### Calculated density and volume per atom of crystals with the cubic Laves structure that contain indium

The table lists the density and volume per atom of 9 crystals with the cubic Laves structure that contain indium, as calculated at the PBE level with VASP 6.6.1. The column for the mean atomic mass is given by the formula and does not depend on the calculations.

| crystal | density (g/cm³) | mean atomic mass (u) | volume per atom (Å³) |
|---|---|---|---|
| In2O | 5.72 | 81.88 | 23.75 |
| InSe2 | 5.94 | 90.92 | 25.42 |
| In2Cl | 4.90 | 88.36 | 29.93 |
| ZnIn2 | 6.04 | 98.34 | 27.02 |
| In2Fe | 6.78 | 95.16 | 23.32 |
| In2As | 6.31 | 101.52 | 26.70 |
| InRu2 | 10.49 | 105.65 | 16.72 |
| InO2 | 6.03 | 48.94 | 13.47 |
| NaIn2 | 4.83 | 84.21 | 28.97 |

Of all entries, InRu2 has the highest density and NaIn2 the lowest, with 10.49 g/cm³ and 4.83 g/cm³ respectively. A higher density is, in most cases, accompanied by a higher mean atomic mass. Not every pair fits. For InO2 the density is 6.03 g/cm³ and the mean atomic mass is 48.94 u. For In2Cl they are 4.90 g/cm³ and 88.36 u. The mean atomic mass of InO2 is lower, although its density is higher. The lower density of In2Cl compared with InO2 is obtained despite its heavier atoms. The reason is the volume per atom, which is 29.93 Å³ for In2Cl and 13.47 Å³ for InO2. Density being mean atomic mass over volume per atom, the difference in volume decides the result. Although ZnIn2 and InO2 have almost equal densities (6.04 g/cm³ and 6.03 g/cm³), a clear difference in the mean atomic mass is found, with 98.34 u against 48.94 u.